**Calculated densities of states near the Fermi level for crystals that contain yttrium**

We calculated densities of states near the Fermi level for 17 crystals that contain yttrium. The runs used r2SCAN in VASP. Results are in the table. All geometries come from a prior relaxation with PBEsol. The mean atomic mass is not a calculated result. It follows from the formula. These calculations do not show whether all of these crystals can be made. Some exist only on paper.

```
crystal                  DOS within 0.2 eV of the Fermi level (states/eV per atom)  mean atomic mass (u)
YZrHCl (R3m)                                                                  0.97                 54.15
YGaRu3Bi (P-6m2)                                                              0.77                111.80
YReSi (P4/nmm)                                                                0.76                101.07
YNi (Pnma)                                                                    0.69                 73.80
YVO3 (cubic perovskite)                                                       0.60                 37.57
YNi2Si2 (I4/mmm)                                                              0.58                 52.49
YCo2Ge2 (I4/mmm)                                                              0.51                 70.41
YTi2S4I (P4/mmm)                                                              0.47                 54.97
Y2InPdSn4 (P4/mmm)                                                            0.46                109.24
YCo2Si2 (I4/mmm)                                                              0.45                 52.59
YMg3Si2 (P6/mmm)                                                              0.43                 36.33
LaYTi2O6 (Fm-3m)                                                              0.39                 41.95
LaYAu2Bi4 (P4mm)                                                              0.38                182.21
Na2YBiSb (P4/nmm)                                                             0.14                 93.13
YTiAl2O6 (P4/mmm)                                                             0.13                 28.67
YSb (rock salt)                                                               0.12                105.33
YAuPb (half-Heusler)                                                          0.05                164.36
```

There is no clear trend between the mean atomic mass and the density of states near the Fermi level here.